We computed the density of states near the Fermi level, density and mean nearest-neighbour distance of 14 crystals of space group R3m at the PBEsol level in CP2K, and the table gathers the values. The mean atomic mass listed alongside is simply derived from each formula.

```
crystal     DOS within 0.2 eV of the Fermi level (states/eV per atom)  density (g/cm³)  mean nearest-neighbour distance (Å)  mean atomic mass (u)
WSi4C5                                                          0.171              5.4                               1.9016                  35.6
TiMoCN                                                          0.387              7.1                               2.1148                  42.5
CdSiP2                                                          0.251              3.8                               2.3044                  50.6
Si4Ge4SnC                                                       0.118              4.2                               2.3461                  53.4
TaSiC2                                                          0.365              7.9                               1.9587                  58.3
TiWSiC                                                          0.742              8.8                               2.2366                  68.0
TaMoSiC                                                         0.765              9.9                               2.2638                  79.2
ZrHf2PC                                                         0.783              9.7                               2.3867                  98.2
Ge5Sn4Pb                                                        0.159              5.7                               2.6518                 104.5
Pd5SiPb                                                         0.502             10.9                               2.5322                 109.6
Pd5GePb                                                         0.573             11.1                               2.5575                 116.0
Hf5Ge2SnC2                                                      0.484              9.7                               2.3651                 118.0
Pd5SnPb                                                         0.541             11.3                               2.6721                 122.6
Si3Pb7                                                          0.429              7.3                               2.8046                 153.5
```

Looking at the density of states near the Fermi level, the largest value belongs to ZrHf2PC (0.783 states/eV per atom) and the smallest to Si4Ge4SnC (0.118 states/eV per atom). Broadly, where the density of states near the Fermi level is higher, the density is higher too. One departure concerns ZrHf2PC and Pd5SnPb. With 0.783 states/eV per atom, ZrHf2PC has a higher density of states near the Fermi level than Pd5SnPb with 0.541 states/eV per atom, but its density is lower: 9.7 g/cm³ compared with 11.3 g/cm³. Another case runs against the tendency as well. Although the density of states near the Fermi level of TiWSiC (0.742 states/eV per atom) is higher than that of Pd5SiPb (0.502 states/eV per atom), the density of TiWSiC is lower than that of Pd5SiPb, with 8.8 g/cm³ against 10.9 g/cm³. Down the group, the density of states near the Fermi level shows no steady trend: Pd5SiPb 0.502 states/eV per atom, Pd5GePb 0.573 states/eV per atom, Pd5SnPb 0.541 states/eV per atom.